Table of crystals of three elements with formation energy, effective electron mass and minimum direct gap

For 9 crystals of three elements I calculated the formation energy, effective electron mass and minimum direct gap with LAK, using VASP, and collected the results in the table below.

```
crystal	structure	formation energy (eV/atom)	electron mass (mₑ)	minimum direct gap (eV)
CsPt2Se3	R-3m	-0.83	0.4	1.3
TiSiC2	P6_3mc	-0.17	0.7	1.6
GaAlAs2	P-4m2	-0.54	0.2	1.7
GeSnO4	F-43m	-1.58	0.3	2.9
SnSiO4	P-42_1m	-2.32	0.3	3.1
LuScO3	R3m	-3.83	0.9	3.9
BaZrO3	cubic perovskite	-3.67	0.5	4.1
SnSiO4	I-4	-2.31	0.5	4.2
LuYF6	P2/m	-4.54	0.5	7.9
```

There is a general tendency for the minimum direct gap to be smaller when the formation energy is higher, but it is a tendency, not a strict rule. Compare SnSiO4 (I-4) with LuScO3. Although SnSiO4 (I-4) has the higher formation energy, −2.31 eV/atom against −3.83 eV/atom, its minimum direct gap of 4.2 eV is larger than that of LuScO3, 3.9 eV. Of all the entries, LuYF6 has the lowest formation energy (−4.54 eV/atom), while TiSiC2 has the highest (−0.17 eV/atom).